Comparing point defects in crystals that contain nitrogen by maximum gap near the Fermi level and maximum atomic spin moment

The table below lists the maximum gap near the Fermi level and maximum atomic spin moment of 6 point defects in crystals that contain nitrogen. All values were calculated with PBEsol in SIESTA. The calculations start from structures that were relaxed earlier with r2SCAN.

| crystal | crystal structure | defect | max. gap near the Fermi level (eV) | max. spin moment of an atom (μB) |
|---|---|---|---|---|
| AlN | wurtzite | Cd-doped, cell of 36 atoms | 3.59 | 0.155 |
| GaAl3N4 | Pm | C-doped, cell of 32 atoms | 3.06 | 0.518 |
| LiH2N | I-4 | H vacancy (site 2 of 2), cell of 31 atoms | 2.17 | 0.750 |
| MgCN2 | R-3m | far pair of Ge dopants, cell of 64 atoms | 1.86 | 0.421 |
| CaLiN | Pnma | Ca vacancy, cell of 23 atoms | 1.21 | 0.536 |
| YGa2N3 | P3m1 | Ga vacancy (site 1 of 2), cell of 23 atoms | 0.44 | 0.800 |

Across most of the table, the crystals with a larger maximum atomic spin moment are the ones with a smaller maximum gap near the Fermi level. This does not hold for C-doped GaAl3N4 and MgCN2 (far pair of Ge dopants). Although C-doped GaAl3N4 has the larger maximum atomic spin moment of the two (0.518 μB against 0.421 μB), its maximum gap near the Fermi level is larger, at 3.06 eV against 1.86 eV. The maximum gap near the Fermi level ranges from 0.44 eV for the Ga vacancy in YGa2N3 to 3.59 eV for Cd-doped AlN.